Below are calculated values of the maximum shift of a host atom and gap between filled and empty levels for 10 point defects in crystals that contain oxygen. The method throughout was PBE, run in VASP.

| crystal | crystal structure | defect | max. shift of a host atom (Å) | gap between filled and empty levels (eV) |
|---|---|---|---|---|
| Ti2SnPb3O9 | Cmm2 | Sn-on-Pb antisite (site 2 of 2), cell of 30 atoms | 0.191 | 1.8 |
| MgZn3O4 | Amm2 | O vacancy (next to 2 Mg and 2 Zn), cell of 31 atoms | 0.200 | 1.6 |
| SiO2 | P4_2/mnm | F interstitial, cell of 25 atoms | 0.730 | 1.2 |
| HfO2 | I4_1/amd | Hf interstitial, cell of 31 atoms | 0.316 | 0.9 |
| FeHO2 | Pnma | H vacancy, cell of 31 atoms | 0.241 | 0.1 |
| NaAlSi2O6 | C2/c | Al vacancy, cell of 39 atoms | 0.303 | 0.0 |
| ZrHfGe2O8 | I-4 | H interstitial, cell of 25 atoms | 0.270 | 0.0 |
| RbNbO3 | P4mm | Rb vacancy, cell of 29 atoms | 0.159 | 0.0 |
| GeSnO4 | Pmn2_1 | Sn vacancy, cell of 23 atoms | 0.300 | 0.0 |
| RbKSn2O3 | R-3m | Rb vacancy, cell of 27 atoms | 0.161 | 0.0 |

Gap between filled and empty levels and maximum shift of a host atom do not appear to be connected in any clear way across these crystals.